Table of surface energy, mean nearest-neighbour distance, work function and band gap for films with (11-20) faces

Below are the surface energy, mean nearest-neighbour distance, work function and band gap of 10 films with (11-20) faces. Each value was computed with PBEsol in VASP.

| crystal | crystal structure | film | surface energy (J/m²) | mean nearest-neighbour distance (Å) | work function (eV) | band gap (eV) |
|---|---|---|---|---|---|---|
| PtAs(11-20) | NiAs type | 3.9 Å | 0.4 | 2.4809 | 4.387 | 0.00 |
| AuSn(11-20) | NiAs type | 6.5 Å | 0.8 | 2.7973 | 4.432 | 0.00 |
| TaN(11-20) | WC type | 7.3 Å | 3.4 | 2.1346 | 4.476 | 0.00 |
| WMoN(11-20) | R3m | 4.3 Å | 3.1 | 1.9823 | 4.221 | 0.00 |
| Zr2Al(11-20) | P6_3/mmc | 4.9 Å | 1.8 | 2.8714 | 3.901 | 0.00 |
| PtRh(11-20) | R-3m | 5.5 Å | 2.6 | 2.5989 | 5.193 | 0.00 |
| TaC(11-20) | WC type | 9.1 Å | 2.9 | 2.1615 | 4.172 | 0.00 |
| TaNbC2(11-20) | R-3m | 7.9 Å | 3.6 | 2.1415 | 3.995 | 0.00 |
| ZrTiN2(11-20) | R-3m | 4.7 Å | 3.0 | 2.1015 | 3.091 | 0.00 |
| ZrBeSi(11-20) | P6_3/mmc | 7.4 Å | 2.5 | 2.3546 | 4.550 | 0.00 |

The mean nearest-neighbour distance is largest for Zr2Al(11-20) (2.8714 Å) and smallest for WMoN(11-20) (1.9823 Å). With some exceptions, the crystals with larger mean nearest-neighbour distances are those with lower surface energies. Zr2Al(11-20) and PtAs(11-20) run against this tendency. Although the mean nearest-neighbour distance of Zr2Al(11-20) is larger, 2.8714 Å as against 2.4809 Å, its surface energy (1.8 J/m²) is higher than that of PtAs(11-20) (0.4 J/m²).